Summary of mean nearest-neighbour distance, density and minimum direct gap for crystals of three elements

Below are the mean nearest-neighbour distance, density and minimum direct gap of 15 crystals of three elements, as calculated using r2SCAN+SOC in VASP. The mean atomic mass is not a calculated result: it follows directly from the chemical formula.

| crystal | mean nearest-neighbour distance (Å) | density (g/cm³) | mean atomic mass (u) | minimum direct gap (eV) |
|---|---|---|---|---|
| KSbF6 (Fm-3m) | 1.9833 | 2.498 | 34.36 | 6.45 |
| NaSbF6 (Fm-3m) | 1.9351 | 3.045 | 32.34 | 6.11 |
| CaTiO3 (P4mm) | 1.9955 | 3.869 | 27.19 | 3.21 |
| TiGeO3 (P4mm) | 1.9067 | 4.455 | 33.70 | 2.92 |
| Sr3MgO4 (Pm-3m) | 2.5058 | 4.633 | 43.90 | 2.69 |
| BaSr3O4 (Pm-3m) | 2.6379 | 5.249 | 58.02 | 2.81 |
| Sr3CdO4 (Pm-3m) | 2.5313 | 5.622 | 54.91 | 1.14 |
| BaTiO3 (P4mm) | 2.0961 | 5.988 | 46.64 | 2.59 |
| GaInO3 (R32) | 2.0303 | 6.887 | 46.51 | 2.49 |
| ZnPb3S4 (R-3m) | 2.8326 | 7.177 | 101.90 | 0.52 |
| SiPbC2 (P-4m2) | 2.0154 | 7.718 | 64.83 | 1.14 |
| PbTiO3 (P4mm) | 1.9925 | 7.718 | 60.61 | 2.91 |
| PbTiO3 (cubic perovskite) | 2.1266 | 8.305 | 60.61 | 1.93 |
| TiPtGe (half-Heusler) | 2.5751 | 9.967 | 105.19 | 1.87 |
| HfPbO3 (cubic perovskite) | 2.2256 | 10.367 | 86.74 | 2.65 |

The minimum direct gap ranges from 0.52 eV for ZnPb3S4 to 6.45 eV for KSbF6. There is a general tendency for the minimum direct gap to be smaller where the mean atomic mass is higher. HfPbO3 and Sr3CdO4 are an exception: the mean atomic mass of HfPbO3 is higher (86.74 u against 54.91 u), but its minimum direct gap of 2.65 eV is larger than that of Sr3CdO4 (1.14 eV). KSbF6 and TiGeO3 are almost level on mean atomic mass, at 34.36 u and 33.70 u, yet the minimum direct gap is 6.45 eV for the one and 2.92 eV for the other.